**Computed change in volume per atom and maximum gap near the Fermi level of point defects in crystals that contain titanium**

I ran PBEsol calculations in VASP for 11 point defects in crystals that contain titanium, and the table gives their change in volume per atom and maximum gap near the Fermi level.

<table>
<tr><th>crystal</th><th>crystal structure</th><th>defect</th><th>change in volume (%)</th><th>max. gap near the Fermi level (eV)</th></tr>
<tr><td>Zr2HfTiO8</td><td>I-4</td><td>Ta-doped, cell of 48 atoms</td><td>0.264</td><td>3.57</td></tr>
<tr><td>BaSrTiSnO6</td><td>F-43m</td><td>Cs-doped, cell of 40 atoms</td><td>1.236</td><td>2.96</td></tr>
<tr><td>TiSnPb2O6</td><td>R3m</td><td>Bi-doped, cell of 30 atoms</td><td>1.492</td><td>2.52</td></tr>
<tr><td>SrTiO3</td><td>cubic perovskite</td><td>Nb-doped, cell of 40 atoms</td><td>1.284</td><td>1.90</td></tr>
<tr><td>ZrTi2Pb3O9</td><td>Pm</td><td>5.56% N</td><td>0.197</td><td>1.71</td></tr>
<tr><td>Ba2TiPbO6</td><td>Fm-3m</td><td>Sr-doped, cell of 30 atoms</td><td>−0.825</td><td>1.56</td></tr>
<tr><td>Ti3PbO7</td><td>P2_1/m</td><td>Sn-doped, cell of 44 atoms</td><td>−0.378</td><td>1.44</td></tr>
<tr><td>TiO2</td><td>Pnma</td><td>12.5% N</td><td>2.140</td><td>1.32</td></tr>
<tr><td>ZrHfTi2O8</td><td>Imm2</td><td>Pd-doped, cell of 36 atoms</td><td>0.220</td><td>0.86</td></tr>
<tr><td>TiZnCdSe4</td><td>I-4</td><td>Hg-doped, −3% biaxial strain in the (001) plane, cell of 35 atoms</td><td>−0.069</td><td>0.55</td></tr>
<tr><td>TiSiC2</td><td>P3m1</td><td>11.1% In</td><td>2.533</td><td>0.47</td></tr>
</table>

There is no clear trend linking the change in volume per atom to the maximum gap near the Fermi level in these results. At the top of the change in volume per atom range is TiSiC2 with 11.1% In with 2.533 %, and at the bottom is Sr-doped Ba2TiPbO6 with −0.825 %. Crystals that contain lead (4 of them) average 0.122 % in change in volume per atom, while the others average 1.087 %.